Ionisation energy, band gap and electron affinity of films with (110) faces from calculation

The table below lists the ionisation energy, band gap and electron affinity of 6 films with (110) faces, calculated at the LDA level with CP2K 2026.2. The crystal structures used in these calculations had previously been relaxed at the HSE06 level.

```
crystal	crystal structure	film	ionisation energy (eV)	band gap (eV)	electron affinity (eV)
HgZnTe2(110)	I-42d	11.1 Å	5.167	0.99	4.2
GaAlSb2(110)	I-42d	4.3 Å	5.163	1.20	4.0
MgHgTe2(110)	I-42d	13.7 Å	5.513	1.22	4.3
SnO2(110)	Pbcn	3.7 Å	7.984	1.54	6.4
Bi2SeO6(110)	Ccce	10.7 Å	6.902	2.61	4.3
HC2N3(110)	Cmc2_1	11.6 Å	6.957	3.10	3.9
```

In general, a larger band gap goes along with a higher ionisation energy in this set. This trend does not hold for every pair, however. Of GaAlSb2(110) and HgZnTe2(110), GaAlSb2(110) has the larger band gap (1.20 eV against 0.99 eV), yet its ionisation energy (5.163 eV) is lower than that of HgZnTe2(110) (5.167 eV).